Computed density and formation energy of crystals that contain oxygen

Calculated density and formation energy for 10 crystals that contain oxygen are given in the table. The calculations used r2SCAN as implemented in VASP.

```
crystal	structure	density (g/cm³)	formation energy (eV/atom)
ScGaGeO	R-3m	5.12	-1.4065
Li2VBiO6	P4/m	5.51	-1.6964
WGeO4	Pnna	6.74	-1.9466
TiIrW2O8	Cmm2	9.23	-2.0897
LaMg2TaO6	P4/mmm	5.00	-2.1427
SnSiO4	P312	3.03	-2.2180
Zr2SiGeO8	Pmmm	5.21	-2.8264
ThSeO	P4/nmm	9.42	-3.2612
BaTiO3	P6_3/mmc	5.27	-3.2841
LaScO3	P3m1	5.54	-3.6541
```

Within this table, knowing the formation energy of a crystal tells one little about its density.